Films with (0001) faces: density of states near the Fermi level and surface energy

The table below lists the density of states near the Fermi level and surface energy of 7 films with (0001) faces, all calculated with PBEsol in ABINIT.

```
crystal      crystal structure    film  DOS within 0.2 eV of the Fermi level (states/eV per atom)  surface energy (J/m²)
Cd(0001)                   hcp  13.2 Å                                                      0.220                   0.32
Ag(0001)              P6_3/mmc  16.5 Å                                                      0.292                   0.98
MgAl2(0001)          CdI2 type  14.3 Å                                                      0.402                   1.05
Li(0001)                   hcp  20.0 Å                                                      0.505                   0.52
IrRu2(0001)          CdI2 type   6.6 Å                                                      1.001                   3.01
Rh(0001)                   hcp  15.2 Å                                                      1.750                   2.40
Sc(0001)                   hcp  10.2 Å                                                      2.676                   1.39
```

If we compare two crystals, the one with the higher density of states near the Fermi level will in most cases also have the higher surface energy. Sc(0001) and IrRu2(0001) go against the tendency. Although the density of states near the Fermi level of Sc(0001) is higher (2.676 states/eV per atom versus 1.001 states/eV per atom), its surface energy is lower than that of IrRu2(0001) (1.39 J/m² versus 3.01 J/m²). The surface energy ranges from 0.32 J/m² for Cd(0001) up to 3.01 J/m² for IrRu2(0001).